**Defect formation energy, gap between filled and empty levels and outward shift of the neighbours of point defects in crystals that contain oxygen**

The table lists the defect formation energy, gap between filled and empty levels and outward shift of the neighbours of 14 point defects in crystals that contain oxygen. All values were calculated with PBE in the unnamed code.

| crystal | crystal structure | defect | defect formation energy (eV) | gap between filled and empty levels (eV) | mean outward shift of neighbours (Å) |
|---|---|---|---|---|---|
| LuScSi2O7 | C2 | Si vacancy, cell of 32 atoms | 15.0 | 0.1 | 0.26 |
| Ba2NaCu2AgO4 | P-1 | Cu vacancy (8-fold site), cell of 29 atoms | 1.2 | 0.0 | 0.23 |
| ZnCr2O4 | I4_1/amd | Cr vacancy, cell of 27 atoms | 4.1 | 0.0 | 0.18 |
| AlGaIn2O6 | P-6m2 | In vacancy, cell of 39 atoms | 8.4 | 0.0 | 0.17 |
| LaHf2AgO6 | Pmn2_1 | Ag vacancy, cell of 39 atoms | 0.7 | 0.0 | 0.08 |
| La2O3 | P-3m1 | O vacancy (6-fold site), cell of 29 atoms | 6.1 | 0.6 | 0.07 |
| CaO | I4/mmm | O vacancy, +3% biaxial strain in the (001) plane, cell of 31 atoms | 6.5 | 0.7 | 0.06 |
| Zr2HfTiO8 | Pm | O vacancy (site 4 of 8), cell of 23 atoms | 4.4 | 0.4 | 0.03 |
| Na2LiRh3O6 | C2/m | Rh-on-Na antisite, cell of 36 atoms | 5.0 | 0.4 | -0.03 |
| CsAgO | I4/mmm | O vacancy, cell of 35 atoms | 2.6 | 1.4 | -0.04 |
| MgZn3O4 | Pm-3m | O vacancy (next to 6 Zn), cell of 31 atoms | 3.8 | 1.4 | -0.07 |
| Be2Al3GaO8 | Pm | O vacancy (site 6 of 8), cell of 41 atoms | 6.6 | 3.3 | -0.08 |
| CaGe2O5 | P-1 | O vacancy (site 5 of 5), cell of 31 atoms | 3.6 | 2.2 | -0.09 |
| InCuO2 | R-3m | O vacancy, cell of 27 atoms | 3.6 | 1.1 | -0.40 |

Where the gap between filled and empty levels is larger, the outward shift of the neighbours is usually smaller. The Si vacancy in LuScSi2O7 and the In vacancy in AlGaIn2O6 go against this. The Si vacancy in LuScSi2O7 has the larger gap between filled and empty levels (0.1 eV against 0.0 eV), yet its outward shift of the neighbours is larger (0.26 Å against 0.17 Å). Another exception is the O vacancy in CaO compared with the Rh-on-Na antisite in Na2LiRh3O6. Its gap between filled and empty levels is larger, 0.7 eV against 0.4 eV. Its outward shift of the neighbours, at 0.06 Å, is nonetheless larger than that of the Rh-on-Na antisite in Na2LiRh3O6, at -0.03 Å. Of all entries, the Si vacancy in LuScSi2O7 has the largest outward shift of the neighbours (0.26 Å) and the O vacancy in InCuO2 the smallest outward shift of the neighbours (-0.40 Å). All defects here are neutral, and their energies assume atoms are exchanged with the pure elements.